# Calculated shear modulus and heat capacity at 300 K of crystals of space group Pm-3m

For 14 crystals of space group Pm-3m, the table gives the shear modulus and heat capacity at 300 K. These are calculated values, obtained with PET-OMAD-S in UPET.

| crystal | shear modulus (GPa) | isobaric heat capacity at 300 K (J/(K·mol of atoms)) |
|---|---|---|
| HfNb3C4 | 152.2 | 19 |
| Y3InC | 62.0 | 23 |
| MgNi3B | 61.9 | 21 |
| Y4PS3 | 45.9 | 23 |
| Ca3MgS4 | 42.2 | 24 |
| Mg8SiGe3 | 37.2 | 24 |
| Mg8Ge3Pb | 32.1 | 24 |
| La4PS3 | 30.6 | 24 |
| Mg8GePb3 | 26.7 | 24 |
| KNa3F4 | 25.4 | 25 |
| KNa3Cl4 | 13.1 | 26 |
| KNa3Br4 | 10.7 | 26 |
| RbK3Br4 | 7.6 | 26 |
| KNa3I4 | 7.5 | 26 |

As a rough rule in this set, the higher the heat capacity at 300 K, the lower the shear modulus, with some pairs breaking the pattern. Compare Y3InC with MgNi3B. The heat capacity at 300 K is 23 J/(K·mol of atoms) for Y3InC and 21 J/(K·mol of atoms) for MgNi3B, so Y3InC has the higher heat capacity at 300 K. Even so, its shear modulus is higher: 62.0 GPa against 61.9 GPa. A mean shear modulus of 12.9 GPa is found for the 5 crystals that contain potassium, against 54.5 GPa for the remaining ones. The highest shear modulus in the table belongs to HfNb3C4, at 152.2 GPa. At the other end, KNa3I4 has the lowest shear modulus, at 7.5 GPa.